Below are mean nearest-neighbour distance, net spin moment per atom and density of states near the Fermi level of 9 films with (001) faces. The values come from PBEsol calculations run in the unnamed plane-wave code.

| crystal | crystal structure | film | mean nearest-neighbour distance (Å) | net moment per atom (μB) | DOS within 0.2 eV of the Fermi level (states/eV per atom) |
|---|---|---|---|---|---|
| Al3Fe2(001) | I4/mmm | 21.4 Å | 2.42 | 0.010 | 0.86 |
| Sr2VO4(001) | I4/mmm | 6.3 Å | 2.12 | 0.111 | 0.39 |
| AlCo(001) | C2/m | 11.6 Å | 2.44 | 0.190 | 0.86 |
| Sr2CrO4(001) | I4/mmm | 6.3 Å | 2.10 | 0.281 | 0.42 |
| ZrTiCo(001) | – | 10 Å, Zr at the surface | 2.59 | 0.538 | 1.11 |
| Co(001) | fcc | 3.5 Å | 2.34 | 1.793 | 1.23 |
| FeCo2Ru(001) | – | 8 Å, Ru at the surface | 2.39 | 1.838 | 1.08 |
| Mn2Fe3(001) | – | 13 Å, Mn at the surface | 2.39 | 1.879 | 1.14 |
| MnFeCo2(001) | – | 8 Å, Mn at the surface | 2.37 | 2.295 | 0.91 |

- Density of states near the Fermi level and net spin moment per atom tend to rise together: where density of states near the Fermi level is higher, net spin moment per atom is usually larger.
- Co(001) and MnFeCo2(001) break the pattern. Density of states near the Fermi level: 1.23 states/eV per atom for Co(001), 0.91 states/eV per atom for MnFeCo2(001). Net spin moment per atom: 1.793 μB for Co(001), 2.295 μB for MnFeCo2(001), so the net spin moment per atom of Co(001) is smaller.
- The 4 crystals that contain iron have a mean net spin moment per atom of 1.506 μB. The others average 0.583 μB.
- At the top of the net spin moment per atom range is MnFeCo2(001) with 2.295 μB. At the bottom is Al3Fe2(001) with 0.010 μB.